For 12 crystals of space group P6/mmm, the c-axis product of resistivity and mean free path, density and basal-plane Drude plasma energy were calculated with r2SCAN in the unnamed plane-wave code. The values are given below.

```
crystal,c-axis product of resistivity and mean free path (×10⁻¹⁶ Ω m²),density (g/cm³),basal-plane Drude plasma energy (eV)
Cu2Mo,5.7,9.7,4.46
SrPd5,7.2,9.2,4.20
In2Ni3Sb,7.7,8.6,4.32
SrAg5,8.0,8.0,5.36
SrGa2Au3,9.4,11.0,4.63
Ni3AuSn2,9.5,10.2,3.59
NbAl2,10.1,5.0,4.69
CaZn5,10.9,6.0,6.02
ScB2,12.1,3.7,5.72
YSi2,13.0,4.2,7.82
LaRu2,25.1,8.3,4.86
SrGe2,30.1,5.0,5.97
```

The highest density in the table is found for SrGa2Au3 (11.0 g/cm³), the lowest for ScB2 (3.7 g/cm³). Where the basal-plane Drude plasma energy is higher, the density is mostly lower. Against the tendency, the density of SrGa2Au3 is higher than that of SrPd5 (11.0 g/cm³ against 9.2 g/cm³), although SrGa2Au3 has the higher basal-plane Drude plasma energy (4.63 eV against 4.20 eV). SrAg5 and NbAl2 likewise depart from the tendency. The basal-plane Drude plasma energy of SrAg5 is higher (5.36 eV against 4.69 eV), but its density, at 8.0 g/cm³, is higher than the 5.0 g/cm³ of NbAl2.